## Calculated defect formation energy and maximum shift of a host atom for point defects in crystals that contain platinum

For each of 11 point defects in crystals that contain platinum, the table gives the defect formation energy and maximum shift of a host atom as calculated with PBEsol in GPAW.

| crystal | crystal structure | defect | defect formation energy (eV) | max. shift of a host atom (Å) |
|---|---|---|---|---|
| PtS | P4_2/mmc | Pt interstitial, +1.5% biaxial strain in the (001) plane, cell of 33 atoms | 2.99 | 1.21 |
| SrPt2 | cubic Laves | Sr vacancy, cell of 23 atoms | -0.18 | 0.31 |
| Ti2Ga2PtRh | P-6m2 | Ti vacancy, cell of 35 atoms | 2.36 | 0.18 |
| LaPtSb | half-Heusler | Sb vacancy, cell of 23 atoms | 3.10 | 0.17 |
| Ti4PdPt3Ge4 | P-43m | Pd-on-Ge antisite, cell of 24 atoms | 2.56 | 0.09 |
| Al6CuPt | P4/mmm | Al-on-Pt antisite, cell of 32 atoms | 1.95 | 0.09 |
| SrPtGe3 | I4mm | Sr vacancy, cell of 24 atoms | 3.44 | 0.09 |
| YPtBi | half-Heusler | B interstitial, cell of 25 atoms | 3.50 | 0.07 |
| Sr2AgPtAs2 | P-6m2 | Pt-on-Ag antisite, cell of 24 atoms | -0.58 | 0.06 |
| CuPt | R-3m | Pt vacancy, cell of 31 atoms | 1.72 | 0.06 |
| Al2Pt | antifluorite | Pt vacancy, cell of 23 atoms | 3.70 | 0.02 |

The Pt vacancy in Al2Pt has the highest defect formation energy (3.70 eV), while the Pt-on-Ag antisite in Sr2AgPtAs2 has the lowest defect formation energy (-0.58 eV). The data show no evident relation between the defect formation energy and the maximum shift of a host atom. All defects are neutral. Their energies refer to atoms exchanged with the pure elements.